# Log entry: band gaps of crystals of space group P2_1/c

For 13 crystals of space group P2_1/c I ran mBJ calculations in VASP to get the band gaps. The values are in the table. All geometries come from an earlier relaxation with PBE. The mean atomic mass is fixed by the formula, so it is not part of the calculated results.

| crystal | band gap (eV) | mean atomic mass (u) |
|---|---|---|
| CsGaSe3 | 2.615 | 87.91 |
| SnPSe3 | 1.659 | 77.32 |
| ZnAg2O2 | 0.551 | 62.62 |
| WO3 | 2.102 | 57.96 |
| Sr2ZnWO6 | 4.142 | 52.05 |
| La2MgTiO6 | 4.026 | 44.60 |
| Ca3WO6 | 4.131 | 40.01 |
| LuScAl2O6 | 4.478 | 36.99 |
| SnSiO4 | 3.332 | 35.13 |
| SiGeO4 | 4.519 | 27.45 |
| Li2ZnO2 | 4.045 | 22.25 |
| Mg3P2O8 | 8.082 | 20.22 |
| Mg3N2O8 | 7.712 | 17.61 |

I get the smallest band gap for ZnAg2O2 (0.551 eV) and the largest band gap for Mg3P2O8 (8.082 eV). As a rough rule, a larger band gap comes with a lower mean atomic mass in these crystals.

Sr2ZnWO6 and SnSiO4 do not fit the trend: band gap 4.142 eV against 3.332 eV, yet mean atomic mass 52.05 u against 35.13 u, so the mean atomic mass of Sr2ZnWO6 is higher. LuScAl2O6 and Li2ZnO2 also go against the trend. LuScAl2O6 has the larger band gap of the two (4.478 eV against 4.045 eV), but its mean atomic mass is higher than that of Li2ZnO2 (36.99 u against 22.25 u). I split the table: the 3 crystals that contain magnesium average 6.607 eV in band gap, the remaining ones 3.157 eV.